# Crystals that contain strontium, calculated band gaps

Calculations with PBE in CP2K 2026.2 gave band gaps for 9 crystals that contain strontium, as tabulated below. The mean atomic mass needs no calculation. It is fixed by the formula. Band gaps calculated with PBE are usually smaller than measured ones.

```
crystal	structure	band gap (eV)	mean atomic mass (u)
SrZrAg2S4	Cmm2	1.1	65.35
SrAg2As2	P4/nmm	0.0	90.64
Sr2Ni3CuAs4	C222	0.0	71.46
SrZr2Nb2Pb2O12	R-3m	2.1	55.91
SrHfSb6	Cm	0.0	124.58
Sr2ScNbO6	I4/m	2.9	40.91
Sr3ZrHfO7	I4mm	3.3	53.71
Sr2Zr2Se5O	Amm2	0.4	76.85
SrHfBi2Sb4	P4/mmm	0.0	146.39
```

Averaged over the 4 crystals that contain oxygen, band gap is 2.2 eV. Over the other crystals it is 0.2 eV. Crystals with a larger band gap mostly have a lower mean atomic mass. The tendency does not hold for Sr3ZrHfO7 and Sr2ScNbO6. With band gap values of 3.3 eV and 2.9 eV, the mean atomic mass of Sr3ZrHfO7 is higher: 53.71 u against 40.91 u.